For 11 sheets that contain bromine, the electron affinity and band gap were calculated with PBEsol+D3(BJ), using GPAW. The results are collected in the following table. The atomic positions and cells had been relaxed with PBE+D3(BJ) before the present calculations were made.

```
crystal,form,electron affinity (eV),band gap (eV)
Mg2BrCl3,single layer,2.4,5.8
AlBr3,single layer,2.7,4.0
CaHBr,3 layers,2.9,4.0
MgZnBr4,2 layers,3.7,3.4
Cd3HgBr3Cl5,single layer,4.7,2.7
LiBiBr2Cl2,5 layers,4.3,2.5
Bi2BrClO2,single layer,4.8,2.4
LiBiBr4,2 layers,4.6,2.4
SbBr3,2 layers,4.3,2.3
MgGeBr6,single layer,5.4,1.5
GaCuBr4,2 layers,4.7,0.2
```

The values of the band gap spanned the range between GaCuBr4, with 0.2 eV, and Mg2BrCl3, with 5.8 eV. The electron affinity and the band gap largely ran against each other: a larger electron affinity usually came with a smaller band gap. One exception was Cd3HgBr3Cl5: its electron affinity was larger than that of SbBr3 (4.7 eV against 4.3 eV), yet its band gap, 2.7 eV, was larger than the 2.3 eV of SbBr3.